Using MACE with MACE-MPA-0, we computed mean nearest-neighbour distance and density for 14 crystals that contain sulfur. The values follow. Mean atomic masses come directly from the formulas, not from the calculations.

| crystal | mean nearest-neighbour distance (Å) | mean atomic mass (u) | density (g/cm³) |
|---|---|---|---|
| Hg4Te2SeS (R3m) | 2.7285 | 146.1 | 7.3 |
| PbS (NiAs type) | 3.0242 | 119.6 | 7.2 |
| MgPb7S8 (P2/m) | 2.8576 | 108.2 | 6.9 |
| Cd3Se2S (P-3m1) | 2.8214 | 87.9 | 6.4 |
| In2GeTe2S2 (Imm2) | 2.6112 | 88.8 | 5.5 |
| Zn5Te2SeS2 (C222) | 2.4816 | 72.5 | 4.9 |
| Zn2CdSe2S (Imm2) | 2.4392 | 72.2 | 4.9 |
| Sc2ZrAs2SeS (Pmm2) | 2.6482 | 63.1 | 4.8 |
| VAgS3 (R3c) | 2.2950 | 51.0 | 4.5 |
| Mg3HgSe2S2 (Amm2) | 2.5317 | 61.9 | 3.9 |
| TiS2 (Pbcn) | 2.3266 | 37.3 | 3.2 |
| KYS2 (R-3m) | 2.8856 | 48.0 | 3.0 |
| Li2Al2SeS3 (Pm) | 2.2625 | 30.4 | 2.4 |
| CaS (P6_3/mmc) | 2.7889 | 36.1 | 2.1 |

Values of density run from 2.1 g/cm³ (CaS) up to 7.3 g/cm³ (Hg4Te2SeS). A higher mean atomic mass mostly goes with a higher density.

Compared with Cd3Se2S, In2GeTe2S2 has a higher mean atomic mass (88.8 u, 87.9 u) and still a lower density (5.5 g/cm³, 6.4 g/cm³). In2GeTe2S2 has the heavier atoms, yet it is less dense than Cd3Se2S. This is because each atom takes up more room (27.0 Å³ against 22.7 Å³).

Whether every one of these crystals can be made is not shown by such calculations. Some exist only on paper.